The table lists 12 films that contain magnesium with their minimum direct gap, ionisation energy and electron affinity, all calculated with PBEsol in GPAW. Before these calculations, the structures had been relaxed with r2SCAN.

| crystal | crystal structure | film | minimum direct gap (eV) | ionisation energy (eV) | electron affinity (eV) |
|---|---|---|---|---|---|
| SrMgSe2(110) | P4/mmm | 14.8 Å | 0.9 | 4.530 | 3.6 |
| MgTe(110) | rock salt | 8.4 Å | 0.9 | 4.960 | 4.1 |
| MgPb2Te2Se(110) | I4mm | 12.6 Å | 1.2 | 4.548 | 4.0 |
| Mg5Te3Se2(100) | C2/m | 9.2 Å | 1.5 | 5.268 | 3.8 |
| MgCd5SeS5(10-10) | P31m | 12.4 Å | 1.8 | 6.185 | 4.4 |
| MgCdHgTe3(010) | Imm2 | 4.6 Å | 1.8 | 5.388 | 3.6 |
| MgZnO2(11-20) | P3m1 | 9.8 Å | 2.0 | 5.729 | 3.7 |
| MgCd2Te2Se(010) | Cm | 4.5 Å | 2.4 | 5.761 | 3.3 |
| Mg2TeSe(11-20) | – | 8 Å, Te at the surface | 2.7 | 6.069 | 3.4 |
| MgSe(11-20) | – | 8 Å, Se at the surface | 2.8 | 6.289 | 3.4 |
| MgSiO3(001) | C2/c | 9.8 Å | 3.2 | 6.151 | 3.1 |
| MgO(001) | – | 8 Å, Mg at the surface | 3.8 | 5.381 | 1.6 |

Sorting by electron affinity roughly sorts by minimum direct gap as well, but in the opposite direction. One case against the tendency: MgCd5SeS5(10-10) has an electron affinity of 4.4 eV and SrMgSe2(110) one of 3.6 eV, but the minimum direct gap of MgCd5SeS5(10-10) (1.8 eV) is larger than that of SrMgSe2(110) (0.9 eV). Taking only the 3 crystals that contain oxygen, the mean electron affinity comes to 2.8 eV, against 3.7 eV for the remaining ones.